# Computed band gap, volume per atom and formation energy for crystals that contain selenium

Using VASP, I obtained the band gap, volume per atom and formation energy of 13 crystals that contain selenium at the PBE level. These calculated values are listed in the table.

| crystal | band gap (eV) | volume per atom (Å³) | formation energy (eV/atom) |
|---|---|---|---|
| CaY4CdSe8 (F-43m) | 1.260 | 30.201 | −1.715 |
| Mg4Se3S (Pm-3m) | 1.880 | 20.102 | −1.272 |
| ZrHfSe4 (P-4m2) | 0.289 | 24.077 | −1.052 |
| Bi2SeO2 (I4/mmm) | 0.396 | 19.130 | −0.976 |
| Mg2Cd4SeS5 (P3m1) | 1.454 | 25.694 | −0.873 |
| Mg2HgSe3 (P-3m1) | 0.000 | 22.253 | −0.785 |
| Zn3CdSe2S2 (Fmm2) | 1.161 | 23.229 | −0.707 |
| NaSbSe2 (P2/c) | 0.660 | 28.108 | −0.644 |
| Pb5Se2S3 (Imm2) | 0.516 | 28.328 | −0.550 |
| ZnCd2HgSe2S2 (P3m1) | 0.000 | 26.581 | −0.526 |
| AlAuSeS (R3m) | 0.000 | 18.897 | −0.341 |
| CdHg4Se5 (I-4m2) | 0.000 | 30.630 | −0.285 |
| Zn4PtTe4Se (P4mm) | 0.000 | 24.403 | −0.064 |

Splitting the table, the 3 crystals that contain mercury average 0.000 eV in band gap, while the others average 0.762 eV. I observe a general tendency for the band gap to be smaller in crystals whose formation energy is higher, with some exceptions. An exception is Zn3CdSe2S2: its formation energy of −0.707 eV/atom is higher than that of ZrHfSe4 (−1.052 eV/atom), but its band gap is larger, 1.161 eV compared with 0.289 eV.